### Sheets that contain selenium, calculated interlayer binding energy and band gap

VASP 6.6.1 calculations with PBE+D3(BJ) gave the interlayer binding energy and band gap of the 14 sheets that contain selenium tabulated below.

| crystal | form | binding energy of the two layers (J/m²) | band gap (eV) |
|---|---|---|---|
| GaTlTeSe | turned 180°, Te over Se | 0.199 | 0.0 |
| TiSe2 | parallel, Se over a deeper Se | 0.537 | 0.0 |
| VTeSe | parallel, Se over a hollow | 0.571 | 0.0 |
| GeSeS | turned 180°, S over Se | 0.224 | 0.0 |
| TiSeS | parallel, S over Se | 0.347 | 0.0 |
| ZrTeSe | turned 180°, Se over Zr | 0.437 | 0.0 |
| NiPtSe2 | turned 180°, Se over Pt | 0.724 | 0.0 |
| Sb2Se3 | parallel, Se over Sb | 0.350 | 0.3 |
| Sc2Te2Se | turned 180°, Te over Se | 0.270 | 0.4 |
| HfSe2 | parallel, Se over a deeper Se | 0.409 | 0.4 |
| PtSe2 | parallel, Se over Pt | 0.440 | 0.7 |
| SnSe2 | parallel, Se over Se | 0.205 | 0.7 |
| GaInSe2 | parallel, Se over In | 0.298 | 1.0 |
| MoSe2 | turned 180°, Se over a hollow | 0.486 | 1.2 |

The interlayer binding energy and the band gap show no clear relation in this table.